**A comparison of outward shift of the neighbours, maximum shift of a host atom and defect formation energy among point defects in crystals that contain sodium**

The entries of the following table give the outward shift of the neighbours, maximum shift of a host atom and defect formation energy of 7 point defects in crystals that contain sodium, as computed with SevenNet-0 in SevenNet.

```
crystal         crystal structure                                      defect  mean outward shift of neighbours (Å)  max. shift of a host atom (Å)  defect formation energy (eV)
Ba3Na2SrLi2H12              P-4m2         Li-on-Na antisite, cell of 40 atoms                                 -0.12                           0.13                        -0.904
Na3As                    P6_3/mmc         Na-on-As antisite, cell of 24 atoms                                  0.17                           0.20                         1.073
NaCrSe2                      R-3m                Se vacancy, cell of 27 atoms                                  0.26                           0.26                         2.117
CsNaH2O2                       Pm                Na vacancy, cell of 47 atoms                                  1.25                           1.96                         2.180
KNa4Cl5                      Immm  Cl vacancy (site 3 of 3), cell of 29 atoms                                  0.15                           0.27                         2.637
Na2CuF4                    P2_1/c   F vacancy (3-fold site), cell of 27 atoms                                  0.21                           0.45                         2.881
Na6BrClO2                   Fm-3m                Br vacancy, cell of 39 atoms                                  0.08                           0.08                         3.233
```

On the whole, the maximum shift of a host atom follows the outward shift of the neighbours, with crystals of larger outward shift of the neighbours mostly showing a larger maximum shift of a host atom. Comparing the Na-on-As antisite in Na3As with the Cl vacancy in KNa4Cl5 shows a departure from the tendency: the Na-on-As antisite in Na3As has the larger outward shift of the neighbours (0.17 Å versus 0.15 Å) but the smaller maximum shift of a host atom (0.20 Å versus 0.27 Å). The two ends of the range in maximum shift of a host atom are marked by the Na vacancy in CsNaH2O2, with 1.96 Å, and by the Br vacancy in Na6BrClO2, with 0.08 Å.